### Ionisation energy, electron affinity and band gap of films with (100) faces: calculated values

The following table gives calculated values of the ionisation energy, electron affinity and band gap for 6 films with (100) faces. All calculations were carried out with PBE+D4 in CP2K. All structures used here had first been relaxed with PBE.

\begin{tabular}{lrrrrr}
\hline
crystal & crystal structure & film & ionisation energy (eV) & electron affinity (eV) & band gap (eV) \\
\hline
Zn5Se3S2(100) & I-4m2 & 4.0 Å & 5.75 & 3.15 & 2.60 \\
Cd3Br4F2(100) & I4/mmm & 8.1 Å & 7.33 & 4.95 & 2.38 \\
LuInO3(100) & C2/m & 5.8 Å & 5.97 & 3.90 & 2.07 \\
In2SbAs(100) & Pmn2\_1 & 4.5 Å & 4.91 & 3.66 & 1.24 \\
BiSb2I2Br(100) & P2\_1 & 8.7 Å & 5.35 & 4.18 & 1.17 \\
Sr4As2O(100) & I4/mmm & 4.9 Å & 2.68 & 1.84 & 0.84 \\
\hline
\end{tabular}

Crystals with a higher ionisation energy tended to have a larger band gap as well. An exception was found in Cd3Br4F2(100) and Zn5Se3S2(100). Although the ionisation energy was higher for Cd3Br4F2(100) (7.33 eV) than for Zn5Se3S2(100) (5.75 eV), the band gap of Cd3Br4F2(100) was smaller: 2.38 eV against 2.60 eV. The values of the band gap spanned the range between Sr4As2O(100), with 0.84 eV, and Zn5Se3S2(100), with 2.60 eV.